Films that contain platinum compared by density of states near the Fermi level and surface energy

The table lists the density of states near the Fermi level and surface energy of 8 films that contain platinum, all calculated with PBE in Quantum ESPRESSO.

| crystal | crystal structure | film | DOS within 0.2 eV of the Fermi level (states/eV per atom) | surface energy (J/m²) |
|---|---|---|---|---|
| NiPtSi(110) | half-Heusler | 9.8 Å | 0.44 | 1.45 |
| Cu3Pt(111) | Cu3Au type | 10.8 Å | 0.39 | 1.39 |
| HfPtSi2(100) | Pmn2_1 | 4.1 Å | 0.43 | 1.17 |
| TiPtSi2(100) | Pmn2_1 | 5.4 Å | 0.95 | 1.69 |
| AgPt(11-20) | WC type | 7.0 Å | 0.59 | 1.35 |
| CoPtGe2(100) | Pmn2_1 | 7.2 Å | 0.75 | 1.44 |
| Ca2ZnPt(010) | Amm2 | 4.2 Å | 0.37 | 0.61 |
| Pt2SiGe(100) | Pmma | 7.5 Å | 0.30 | 0.61 |

Where the density of states near the Fermi level is higher, the surface energy tends to be higher too. Compare HfPtSi2(100) and Cu3Pt(111). The density of states near the Fermi level of HfPtSi2(100) is higher, 0.43 states/eV per atom against 0.39 states/eV per atom, but its surface energy is lower: 1.17 J/m² against 1.39 J/m². The density of states near the Fermi level ranges from 0.30 states/eV per atom for Pt2SiGe(100) to 0.95 states/eV per atom for TiPtSi2(100).